This brief covers 11 crystals that contain selenium. The band gap, density and transverse speed of sound in the table come from my LDA calculations in VASP 6.6.1.

| crystal | structure | band gap (eV) | density (g/cm³) | transverse speed of sound (km/s) |
|---|---|---|---|---|
| Ag2Se | Cmce | 0.0 | 8.653 | 1.19 |
| Cd6TeSe3S2 | P3m1 | 0.0 | 5.631 | 1.66 |
| PbSe | rock salt | 0.0 | 8.586 | 1.92 |
| Hg6TeSe3S2 | P3m1 | 0.0 | 8.097 | 1.33 |
| ScSe | rock salt | 0.0 | 5.375 | 3.01 |
| Ba4Se3S5 | P1 | 0.9 | 4.564 | 1.67 |
| Ca2TeSe | P4/mmm | 1.4 | 4.345 | 2.69 |
| Zn2SeS | R3m | 1.5 | 4.982 | 2.60 |
| Mg2HgSeS2 | Cm | 1.5 | 4.542 | 1.92 |
| Na2Se | antifluorite | 2.0 | 2.833 | 2.43 |
| Li2Se | antifluorite | 2.7 | 3.068 | 3.09 |

I find the highest transverse speed of sound for Li2Se (3.09 km/s) and the lowest for Ag2Se (1.19 km/s). The transverse speed of sound and the density tend to move in opposite directions in this table. ScSe and Mg2HgSeS2 do not fit the tendency. With 3.01 km/s against 1.92 km/s, ScSe has the higher transverse speed of sound, while its density of 5.375 g/cm³ is higher than the 4.542 g/cm³ of Mg2HgSeS2.

Band gaps calculated with LDA are usually smaller than measured ones.